This table holds calculated energy above the bulk, minimum direct gap and mean nearest-neighbour distance for 8 sheets that contain tungsten. The calculations used LDA and were run in SIESTA 5.4.2.

| crystal | form | energy above the bulk (J/m²) | minimum direct gap (eV) | mean nearest-neighbour distance (Å) |
|---|---|---|---|---|
| WTe2 | 2 layers | 0.36 | 1.1 | 2.72 |
| WSe2 | 2 layers | 0.35 | 1.7 | 2.54 |
| WMoTe4 | single layer | 0.34 | 1.2 | 2.72 |
| W2MoSe3S3 | 2 layers | 0.33 | 1.5 | 2.43 |
| Cu2WS4 | 3 layers | 0.33 | 1.9 | 2.24 |
| WS2 | 5 layers | 0.30 | 1.6 | 2.39 |
| WMoSe4 | 4 layers | 0.30 | 1.2 | 2.53 |
| WSeS | 2 layers | 0.28 | 1.6 | 2.44 |

The largest minimum direct gap is found for Cu2WS4, with 1.9 eV. The smallest is found for WTe2, with 1.1 eV. In most cases, the crystal with the larger mean nearest-neighbour distance has the smaller minimum direct gap. Compare WSe2 with W2MoSe3S3. The mean nearest-neighbour distance is 2.54 Å for WSe2 and 2.43 Å for W2MoSe3S3. The minimum direct gap is 1.7 eV for WSe2 and 1.5 eV for W2MoSe3S3, so WSe2 has the larger minimum direct gap despite its larger mean nearest-neighbour distance.